# Calculated maximum shift of a host atom and density of states near the Fermi level of point defects in crystals that contain molybdenum

What follows is a table of 15 point defects in crystals that contain molybdenum with their maximum shift of a host atom and density of states near the Fermi level, each value calculated with GFN1-xTB in tblite 0.8.0.

```
crystal	crystal structure	defect	max. shift of a host atom (Å)	DOS within 0.4 eV of the Fermi level (states/eV per atom)
NbMo3S8	Pmm2	Nb-on-Mo antisite (site 3 of 3), cell of 24 atoms	0.02	0.51
VWMo2S8	Cm	W-on-Mo antisite (site 1 of 2), cell of 24 atoms	0.03	0.42
NbMo3Se3S5	P3m1	Se-on-S antisite (site 3 of 5), cell of 36 atoms	0.05	0.32
TiMoSe2S2	P-6m2	Se-on-S antisite, cell of 24 atoms	0.06	0.67
TaWMo2S8	P-6m2	S vacancy (site 4 of 4), cell of 35 atoms	0.11	0.23
NbMoS4	P-6m2	Mo vacancy, cell of 23 atoms	0.11	0.79
TiWMo2Se8	P-6m2	Mo vacancy, cell of 35 atoms	0.12	0.56
NbWMo2S8	Cm	S vacancy (site 3 of 8), cell of 23 atoms	0.12	0.37
TaW2MoS8	P-6m2	S vacancy (site 3 of 4), cell of 35 atoms	0.12	0.24
NbW2MoS8	P-6m2	S vacancy (site 2 of 4), cell of 35 atoms	0.16	0.28
TaMo3Se2S6	Pm	S vacancy (site 5 of 6), cell of 23 atoms	0.18	0.37
TaMo3Se8	–	Se vacancy (site 2 of 4), sheet, cell of 35 atoms	0.36	0.51
TaWMo2Se8	Pmm2	Se vacancy (site 1 of 4), cell of 23 atoms	0.38	0.32
MoS3	Imma	Mo-on-S antisite (2-fold site), cell of 32 atoms	0.60	0.58
ReW2MoS8	Pmm2	Mo interstitial, cell of 25 atoms	1.42	0.37
```

The Mo vacancy in NbMoS4 comes out with the highest density of states near the Fermi level in the table (0.79 states/eV per atom), and the S vacancy in TaWMo2S8 with the lowest density of states near the Fermi level (0.23 states/eV per atom). The density of states near the Fermi level and the maximum shift of a host atom do not seem to be connected in any obvious way here. The mean density of states near the Fermi level is 0.35 states/eV per atom for the 8 crystals that contain tungsten and 0.54 states/eV per atom for all the others.